Computed with MACE-MPA-0 (MACE): Poisson's ratio, lattice parameter a and shear modulus for 6 crystals of space group Fd-3m that contain tellurium.

| crystal | Poisson's ratio | a (Å) | shear modulus (GPa) |
|---|---|---|---|
| NaTe2O6 | 0.2493 | 10.492 | 49.85 |
| KTe2O6 | 0.2860 | 10.501 | 48.58 |
| Co3Te4 | 0.2936 | 10.567 | 43.28 |
| Al3Te4 | 0.3166 | 11.658 | 21.19 |
| LiInTe2 | 0.2635 | 12.079 | 17.12 |
| In3Te4 | 0.3892 | 12.491 | 9.42 |

The largest lattice parameter a belongs to In3Te4 (12.491 Å) and the smallest to NaTe2O6 (10.492 Å). Ranking by the shear modulus gives the lattice parameter a ranking backwards, for every crystal.